For 13 crystals of space group P6_3/mcm I ran PBEsol calculations in VASP. The table gives the resulting formation energy, volume per atom and density. The mean atomic mass column comes straight from the formula.

| crystal | mean atomic mass (u) | formation energy (eV/atom) | volume per atom (Å³) | density (g/cm³) |
|---|---|---|---|---|
| Nb5C6 | 48.8 | −0.1412 | 11.72 | 6.91 |
| CuAu2Sn3 | 135.6 | −0.1512 | 21.11 | 10.66 |
| Nb3W2Si3 | 91.3 | −0.4951 | 15.25 | 9.95 |
| Ta5Si3 | 123.6 | −0.5536 | 15.76 | 13.03 |
| Hf5GaSn3 | 146.5 | −0.5633 | 20.13 | 12.08 |
| Hf3W2Si3 | 123.4 | −0.6739 | 16.27 | 12.60 |
| La5Ge3 | 114.1 | −0.6971 | 29.10 | 6.51 |
| La5Sn3 | 131.3 | −0.7042 | 32.79 | 6.65 |
| Hf3Ti2Ge3 | 106.1 | −0.8255 | 17.17 | 10.26 |
| Ba5Bi3 | 164.2 | −0.9132 | 43.56 | 6.26 |
| Sr5Bi3 | 133.1 | −0.9179 | 37.27 | 5.93 |
| La5Sn3I | 130.8 | −0.9408 | 31.23 | 6.96 |
| Ta5N6 | 89.9 | −1.3295 | 10.90 | 13.70 |

The density ranges from 5.93 g/cm³ for Sr5Bi3 to 13.70 g/cm³ for Ta5N6. The density and the volume per atom tend to move in opposite directions here.

Compare Hf5GaSn3 and Nb5C6. The density of Hf5GaSn3 is higher (12.08 g/cm³ against 6.91 g/cm³), but its volume per atom, 20.13 Å³, is larger than that of Nb5C6, 11.72 Å³. Heavier atoms explain the result. Hf5GaSn3 takes up more volume per atom than Nb5C6, but its mean atomic mass of 146.5 u against 48.8 u makes it the denser of the two. Averaged over the 3 crystals that contain lanthanum, the density is 6.71 g/cm³. For the others it is 10.14 g/cm³. The density hardly differs between Nb5C6 (6.91 g/cm³) and La5Sn3I (6.96 g/cm³). The volume per atom does: 11.72 Å³ against 31.23 Å³.